Crystals of two elements: density and Fermi velocity

Calculations with PBEsol, carried out in VASP 6.6.1, yielded the density and Fermi velocity of the 8 crystals of two elements shown in the table. The column of mean atomic mass is taken from the formulae and does not depend on the calculations.

| crystal | structure | density (g/cm³) | mean Fermi velocity (×10⁵ m/s) | mean atomic mass (u) |
|---|---|---|---|---|
| MnO | rock salt | 5.8 | 4.391 | 35.5 |
| NiP | Cmcm | 6.3 | 6.443 | 44.8 |
| Si3Sn | I4/mmm | 4.8 | 13.443 | 50.7 |
| FeNi3 | R-3m | 9.1 | 2.683 | 58.0 |
| In2Pd | I4/mmm | 9.6 | 11.388 | 112.0 |
| CoW | R-3m | 15.3 | 4.247 | 121.4 |
| ZrHf | P-3m1 | 10.3 | 3.255 | 134.9 |
| AgPt | CsCl type | 16.0 | 3.610 | 151.5 |

Crystals with a higher mean atomic mass tend to have a higher density as well. The tendency is not followed by Si3Sn and MnO. Although the mean atomic mass of Si3Sn is higher (50.7 u against 35.5 u), its density is lower than that of MnO (4.8 g/cm³ against 5.8 g/cm³). Si3Sn has the heavier atoms, yet it is less dense than MnO. The reason is the volume per atom, which is 17.62 Å³ for Si3Sn and 10.23 Å³ for MnO. The density ranges from 4.8 g/cm³ for Si3Sn to 16.0 g/cm³ for AgPt.